Crystals of space group P3m1 that contain nitrogen: calculated lattice parameter a, formation energy and density

The table lists the lattice parameter a, formation energy and density of 9 crystals of space group P3m1 that contain nitrogen, calculated with PBEsol in VASP 6.6.1.

| crystal | a (Å) | formation energy (eV/atom) | density (g/cm³) |
|---|---|---|---|
| ScAl2GaN4 | 3.2151 | −1.2917 | 4.0 |
| MgTiAlInN4 | 3.4117 | −0.8263 | 4.7 |
| YAl2Ga3N6 | 3.2326 | −0.9673 | 5.0 |
| In2B2PN3 | 3.2195 | −0.0338 | 5.6 |
| In3AsPN | 3.9810 | 0.0362 | 5.7 |
| ScGa4InN6 | 3.2877 | −0.6491 | 5.8 |
| In4Sb3N | 4.3344 | 0.2042 | 5.9 |
| Ti4WCN4 | 2.8824 | −1.1729 | 7.5 |
| TiRuMo2N4 | 2.8362 | −0.6587 | 8.5 |

In4Sb3N has the largest lattice parameter a in the table, and TiRuMo2N4 has the smallest lattice parameter a. Crystals with a larger lattice parameter a tend to have a higher formation energy as well. The trend does not hold for MgTiAlInN4 and In2B2PN3. Although the lattice parameter a of MgTiAlInN4 is larger (3.4117 Å compared with 3.2195 Å), its formation energy is lower, at −0.8263 eV/atom against −0.0338 eV/atom. The 5 crystals that contain indium have a mean lattice parameter a of 3.6469 Å, compared with 3.0416 Å for the others. ScAl2GaN4 and In2B2PN3 have nearly the same lattice parameter a (3.2151 Å and 3.2195 Å) but clearly different values of the formation energy (−1.2917 eV/atom and −0.0338 eV/atom).